For 16 crystals that contain palladium I calculated the c-axis product of resistivity and mean free path, mean nearest-neighbour distance and Drude plasma energy with PBEsol, using the unnamed plane-wave code. The results are in the table.

| crystal | c-axis product of resistivity and mean free path (×10⁻¹⁶ Ω m²) | mean nearest-neighbour distance (Å) | Drude plasma energy (eV) |
|---|---|---|---|
| InAgAuPd (P3m1) | 13.016 | 2.693 | 6.2 |
| InCuPd2 (P3m1) | 15.230 | 2.657 | 5.5 |
| Ta3Pd2 (I4/mmm) | 18.152 | 2.730 | 5.1 |
| Cu2PdH2 (I4/mmm) | 17.550 | 1.775 | 5.5 |
| CuAuPd2 (P3m1) | 14.921 | 2.653 | 5.7 |
| InPd3 (I4/mmm) | 9.059 | 2.773 | 5.7 |
| Cu2Pd (I4/mmm) | 8.877 | 2.484 | 6.6 |
| AgPd2Sn (P4/mmm) | 11.527 | 2.787 | 6.6 |
| CuAuPd2Sn2 (P-3m1) | 17.331 | 2.698 | 6.3 |
| Li2PdH2 (I4/mmm) | 329.210 | 1.782 | 3.4 |
| Pd3Sn (I4/mmm) | 7.596 | 2.780 | 6.3 |
| SrPdGe3 (I4mm) | 20.371 | 2.650 | 5.2 |
| InAuPdGe (P3m1) | 13.175 | 2.634 | 6.7 |
| PdSiGe (P4/nmm) | 7.281 | 2.534 | 7.7 |
| NiAuPdSn (P3m1) | 14.353 | 2.507 | 4.8 |
| AgAuPd2Sn2 (P-3m1) | 21.097 | 2.731 | 6.0 |

There was a general tendency for a higher Drude plasma energy to go with a smaller c-axis product of resistivity and mean free path. One exception was AgAuPd2Sn2: its Drude plasma energy was higher than that of NiAuPdSn (6.0 eV against 4.8 eV), yet its c-axis product of resistivity and mean free path was larger (21.097 ×10⁻¹⁶ Ω m² against 14.353 ×10⁻¹⁶ Ω m²). For the 3 crystals that contain germanium, the Drude plasma energy averaged 6.5 eV, compared with 5.7 eV for the remaining ones.